### Formation energy, density and volume per atom of crystals that contain phosphorus, calculated values

The following table gives the formation energy, density and volume per atom for 8 crystals that contain phosphorus. These values come from PET-OMat-S calculations carried out in UPET 0.3.1. The mean atomic mass is not a calculated result but follows directly from the chemical formula.

```
crystal             formation energy (eV/atom)  mean atomic mass (u)  density (g/cm³)  volume per atom (Å³)
ScAlP2 (R3m)                            -0.736                  33.5            2.370                  23.5
Sr2PH (P3m1)                            -0.807                  51.8            2.874                  29.9
Al7SbAs3P3 (P1)                         -0.479                  44.9            3.221                  23.1
Al2GaAsP2 (P3m1)                        -0.516                  43.4            3.317                  21.7
BaLiP (P-62m)                           -0.855                  58.4            3.707                  26.2
Ga3InAsP3 (Cm)                          -0.332                  61.5            4.463                  22.9
Hf4Si4P2ICl (I4mm)                      -0.700                  87.5            8.002                  18.2
Lu2PN (P4/mmm)                          -1.411                  98.7            9.308                  17.6
```

Sr2PH has the largest volume per atom in the table, and Lu2PN has the smallest volume per atom. Crystals with a higher density tend to have a smaller volume per atom.

The trend does not hold for BaLiP and Al7SbAs3P3. Although the density of BaLiP is higher (3.707 g/cm³ compared with 3.221 g/cm³), its volume per atom is larger, at 26.2 Å³ against 23.1 Å³. Heavier atoms make BaLiP the denser of the two. With a mean atomic mass of 58.4 u against 44.9 u for Al7SbAs3P3, it is denser despite the larger volume per atom.